Entries: 7 films with (100) faces that contain oxygen. For each, ionisation energy, band gap and electron affinity as calculated with LAK (VASP). Before the runs, all structures had been relaxed with PBEsol.

```
crystal          crystal structure                     film  ionisation energy (eV)  band gap (eV)  electron affinity (eV)
CaMnO3(100)                   Pnma                   10.6 Å                     6.3           0.67                   5.584
HfWO4(100)                    P2_1                    9.8 Å                     4.7           0.48                   4.229
ScInO3(100)                   C2/m                   11.5 Å                     6.4           2.59                   3.849
SiGeO4(100)                   P2_1                    4.4 Å                     8.8           5.07                   3.698
Mg3ZnSn2O6(100)                  –  13 Å, Sn at the surface                     5.1           2.08                   3.053
Al2O3(100)                       –  12 Å, Al at the surface                     7.3           5.30                   2.031
ZrO2(100)                 P4_2/nmc                    9.0 Å                     5.4           3.55                   1.871
```

Where the band gap is larger, the ionisation energy is mostly higher too. Counterexample: band gap of Mg3ZnSn2O6(100) is larger than that of CaMnO3(100) (2.08 eV, 0.67 eV), yet the ionisation energy of Mg3ZnSn2O6(100) is lower (5.1 eV, 6.3 eV). Al2O3(100) has the largest band gap in the table, 5.30 eV. HfWO4(100) has the smallest, 0.48 eV.